### Mean nearest-neighbour distance, effective electron mass and density computed for crystals that contain phosphorus

The mean nearest-neighbour distance, effective electron mass and density given below for 11 crystals that contain phosphorus come from calculations with GFN1-xTB in tblite.

```
crystal,mean nearest-neighbour distance (Å),electron mass (mₑ),density (g/cm³)
B12Bi2SbAs3P6 (Pm),2.037,0.542,5.5
B12BiSb2As3P6 (Pm),2.030,0.520,5.1
B4SbP3 (I-42m),2.004,0.590,4.1
B3AsP2 (P3m1),1.990,0.458,3.8
B4AsP3 (Cm),1.987,0.574,3.6
B4P3N (Cm),1.804,0.631,3.0
AlB3P2N2 (P2_1/m),1.738,1.456,2.4
AlB3P2N2 (Imm2),1.732,2.183,2.3
B8AsP3N4 (R3m),1.701,0.614,3.5
B4P3N (Imm2),1.654,0.438,2.2
B3PN2 (Cmcm),1.537,0.559,2.3
```

At one end of the range sits AlB3P2N2 (Imm2), whose effective electron mass is 2.183 mₑ, and at the other end sits B4P3N (Imm2), with 0.438 mₑ. No consistent trend links the density to the effective electron mass in these data.